Computed values of surface energy and mean nearest-neighbour distance across films with (100) faces

The following table contains 11 films with (100) faces. For each, the surface energy and mean nearest-neighbour distance were computed with PET-MAD-S 1.6 in UPET 0.3.1.

```
crystal          crystal structure    film  surface energy (J/m²)  mean nearest-neighbour distance (Å)
WGe2(100)                   I4/mmm   8.4 Å                   2.10                               2.6415
TaGa3(100)                  I4/mmm   3.8 Å                   1.68                               2.6124
RuMoN2(100)                   Pnnm   9.9 Å                   1.05                               2.0125
AlGa4P5(100)                 I-4m2   7.7 Å                   0.90                               2.3330
SrAl4(100)                  I4/mmm   4.4 Å                   0.89                               2.7790
MgAl2(100)                    Cmcm   4.2 Å                   0.87                               2.8166
NaAlGe(100)                 P4/nmm   8.4 Å                   0.62                               2.7061
Pb6TeSe2S3(100)               C2/m  19.2 Å                   0.36                               2.8586
HfMoO5(100)                 Pmn2_1   9.6 Å                   0.36                               1.8563
KNi2Se2(100)                I4/mmm   7.8 Å                   0.32                               2.5311
KGaF4(100)                   I-4m2  14.9 Å                   0.09                               1.9301
```

In this table, the surface energy shows no clear dependence on the mean nearest-neighbour distance.